### Calculated values of effective hole mass and band gap for crystals of space group Pm

In the table that follows, 8 crystals of space group Pm are listed together with their effective hole mass and band gap. These values were not measured but calculated, with LDA in GPAW. Before these calculations, the structures had been relaxed with a different method, PBE+D3(BJ). The mean atomic mass listed in the table followed from the formula alone, not from the calculations.

```
crystal        mean atomic mass (u)  hole mass (mₑ)  band gap (eV)
Mo4TeSe6S                        85           1.080          0.535
Ga3InSe4                         80           0.115          0.342
Sb8Se5S7                         80           0.639          0.808
ZrHf3Se3S5                       85           0.273          0.331
W2Mo2Se5S3                       88           0.854          0.674
ScBi2SbTe4Se2                   125           0.171          0.532
SbAsSeSI2                        94           0.959          1.111
Hf4SeS7                          85           0.303          0.609
```

Of all the crystals listed, SbAsSeSI2 had the largest band gap and ZrHf3Se3S5 the smallest. As a tendency, the effective hole mass increased along with the band gap across the table. One exception was Sb8Se5S7: its band gap was larger than that of Mo4TeSe6S (0.808 eV against 0.535 eV), yet its effective hole mass, 0.639 mₑ, was smaller than the 1.080 mₑ of Mo4TeSe6S. With a band gap of 0.535 eV for Mo4TeSe6S and 0.532 eV for ScBi2SbTe4Se2, the two were almost equal in this respect, yet their effective hole mass differed clearly, at 1.080 mₑ against 0.171 mₑ.